For 14 crystals that contain zirconium, the elastic constant C13, shear modulus and elastic constant C44 were calculated with PET-OMat-S using UPET, and the results are given below.

\begin{tabular}{lrrr}
\hline
crystal & C13 (GPa) & shear modulus (GPa) & C44 (GPa) \\
\hline
ZrHfCN (P4/mmm) & 104 & 166 & 148.5 \\
Zr2HfCN2 (I4/mmm) & 111 & 151 & 129.0 \\
ZrCoSi2 (P4/mmm) & 95 & 54 & 65.9 \\
ZrTa2Nb2N5 (R-3m) & 253 & 78 & 154.3 \\
ZrNbCN (P3m1) & 132 & 127 & 90.5 \\
BaZrAl2O6 (P4/mmm) & 107 & 115 & 131.6 \\
ZrBrCl (P4/nmm) & 15 & 38 & 29.7 \\
ZrV2C3 (I4/mmm) & 111 & 155 & 135.9 \\
Zr4HfN5 (I4/m) & 115 & 130 & 102.5 \\
K2ZrWO6 (P4/mmm) & 58 & 95 & 74.6 \\
Zr2HfNbO8 (P-4m2) & 54 & 50 & 12.2 \\
ZrTa2Nb2N5 (R3m) & 256 & 74 & 151.6 \\
ZrHfNi2Sn2 (R3m) & 77 & 74 & 81.2 \\
ZrTa2N3 (P-6) & 142 & 161 & 170.9 \\
\hline
\end{tabular}

Crystals with a higher elastic constant C13 mostly have a higher elastic constant C44 as well. The tendency does not hold for ZrNbCN and ZrHfCN. Although the elastic constant C13 of ZrNbCN is higher (132 GPa against 104 GPa), its elastic constant C44 is lower (90.5 GPa against 148.5 GPa). On average, the elastic constant C13 is 217 GPa for the 3 crystals that contain tantalum and 89 GPa for the rest.